Net spin moments per atom computed for crystals that contain oxygen

Table 1 gives calculated values of net spin moments per atom for 14 crystals that contain oxygen. The calculations used r2SCAN and were run in VASP 6.6.1. The crystal structures were relaxed beforehand with PBE+U. The column of mean atomic masses is derived from the formulas, not from the calculations.

```
crystal       structure  mean atomic mass (u)  net moment per atom (μB)
MgMnSi2O6          C2/c                  23.1                     0.000
In2FeO4            Imma                  49.9                     0.000
La5CoOs3O16         P-1                  63.2                     0.000
SrCoB3O7           Cmme                  24.2                     0.000
Cr2PtO5            Cmcm                  47.4                     0.000
VAg5O4           Pmn2_1                  65.4                     0.001
Ca4V3RuO12       I4/mmm                  30.3                     0.021
VAg2GeO5         P4/nmm                  46.6                     0.111
Ca2VInO5           Ima2                  36.2                     0.221
Sr7MnNi2O12          C2                  44.4                     0.227
LiV2Bi3O8            Cm                  61.7                     0.286
NiBi3O6            P31c                  78.2                     0.300
Ba3Sr3Cr5O15         P1                  45.2                     0.462
Mn8TlO13            R-3                  38.7                     1.409
```

Within this table, the mean atomic mass and the net spin moment per atom show no evident correlation.

These calculations leave open whether each crystal can be prepared. A number of them exist only on paper.